## Surface energy, density of states near the Fermi level and mean nearest-neighbour distance in films with (100) faces that contain selenium

The table lists the surface energy, density of states near the Fermi level and mean nearest-neighbour distance of 12 films with (100) faces that contain selenium, calculated with PBEsol in GPAW.

<table>
<tr><th>crystal</th><th>crystal structure</th><th>film</th><th>surface energy (J/m²)</th><th>DOS within 0.2 eV of the Fermi level (states/eV per atom)</th><th>mean nearest-neighbour distance (Å)</th></tr>
<tr><td>TaNbSe8(100)</td><td>P422</td><td>17.6 Å</td><td>0.1</td><td>0.3</td><td>2.571</td></tr>
<tr><td>PdSe2(100)</td><td>Pa-3</td><td>6.2 Å</td><td>0.3</td><td>0.3</td><td>2.464</td></tr>
<tr><td>Cu2GeSe3(100)</td><td>Imm2</td><td>7.9 Å</td><td>0.4</td><td>0.2</td><td>2.353</td></tr>
<tr><td>CuSe2(100)</td><td>Pnnm</td><td>9.9 Å</td><td>0.5</td><td>0.6</td><td>2.384</td></tr>
<tr><td>Cd2TeSe(100)</td><td>P4/nmm</td><td>6.2 Å</td><td>0.6</td><td>0.4</td><td>2.716</td></tr>
<tr><td>Fe2TeSe(100)</td><td>Pmmn</td><td>7.8 Å</td><td>0.6</td><td>1.1</td><td>2.391</td></tr>
<tr><td>ScBSe3(100)</td><td>I-4m2</td><td>5.4 Å</td><td>0.8</td><td>0.5</td><td>2.226</td></tr>
<tr><td>V2SeS(100)</td><td>Pmmn</td><td>4.8 Å</td><td>1.1</td><td>0.8</td><td>2.281</td></tr>
<tr><td>Cu3Se2(100)</td><td>P-42_1m</td><td>6.2 Å</td><td>1.2</td><td>0.7</td><td>2.328</td></tr>
<tr><td>TiSe(100)</td><td>Pnma</td><td>9.6 Å</td><td>1.4</td><td>0.8</td><td>2.492</td></tr>
<tr><td>NbPSe(100)</td><td>Immm</td><td>6.9 Å</td><td>1.4</td><td>0.6</td><td>2.441</td></tr>
<tr><td>Ti2SeS(100)</td><td>Imm2</td><td>8.2 Å</td><td>1.7</td><td>0.8</td><td>2.456</td></tr>
</table>

The density of states near the Fermi level ranges from 0.2 states/eV per atom for Cu2GeSe3(100) to 1.1 states/eV per atom for Fe2TeSe(100). A higher surface energy tends to accompany a higher density of states near the Fermi level, though not in every case. NbPSe(100) and Fe2TeSe(100) are one exception. NbPSe(100) has the higher surface energy of the two, 1.4 J/m² compared with 0.6 J/m², while its density of states near the Fermi level, 0.6 states/eV per atom, is lower than that of Fe2TeSe(100), 1.1 states/eV per atom.